For 15 elemental crystals, we calculated density of states near the Fermi level and Fermi velocity with LDA as implemented in FLEUR MaX-R8.1, and the results are collected below. The structures used here had already been relaxed with PBE.

```
crystal  structure  DOS within 0.2 eV of the Fermi level (states/eV per atom)  mean Fermi velocity (×10⁵ m/s)
Nb             hcp                                                       1.41                            4.72
Ta             bcc                                                       1.37                            5.89
Ca             fcc                                                       1.29                            3.46
Zr             hcp                                                       1.07                            3.20
Re             fcc                                                       0.89                            7.18
In           Pm-3m                                                       0.58                           12.74
Ge           Pm-3m                                                       0.49                           13.86
In             fcc                                                       0.47                           13.68
S            Pm-3m                                                       0.47                           14.72
In          I4/mmm                                                       0.46                           14.12
As           Pm-3m                                                       0.43                           16.25
Cu             hcp                                                       0.33                            9.66
Au             fcc                                                       0.30                           13.03
Ag        P6_3/mmc                                                       0.28                           13.53
Zn             hcp                                                       0.20                           14.56
```

Looking at the density of states near the Fermi level, Nb sits at the top with 1.41 states/eV per atom, while Zn is at the bottom with 0.20 states/eV per atom. There is a clear tendency in the table for a higher Fermi velocity to come with a lower density of states near the Fermi level. The tendency does not hold for Ge compared with Cu. Although the Fermi velocity of Ge is higher, at 13.86 ×10⁵ m/s against 9.66 ×10⁵ m/s, its density of states near the Fermi level of 0.49 states/eV per atom is higher than the 0.33 states/eV per atom of Cu. Likewise, when we compare S with Ag, we see a higher Fermi velocity for S (14.72 ×10⁵ m/s vs. 13.53 ×10⁵ m/s) together with a higher density of states near the Fermi level (0.47 states/eV per atom vs. 0.28 states/eV per atom).